The Young's modulus and static permittivity given here for 6 crystals of space group P-4m2 are computed values. They come from PBEsol calculations carried out with the unnamed code.

\begin{tabular}{lrr}
\hline
crystal & Young's modulus (GPa) & static relative permittivity \\
\hline
Zn2SeS & 82.40 & 9.68 \\
KMgScN2 & 58.83 & 12.45 \\
Ba2CdSe2F2 & 63.81 & 12.19 \\
LiAl3As2Se2 & 64.46 & 9.33 \\
ZrTiCo2P2 & 253.11 & 28.19 \\
Sr2CdSe2F2 & 71.74 & 11.80 \\
\hline
\end{tabular}

Of all crystals listed, ZrTiCo2P2 has the highest static permittivity (28.19). LiAl3As2Se2 has the lowest static permittivity (9.33). Within this set, the static permittivity does not follow the Young's modulus in any evident way.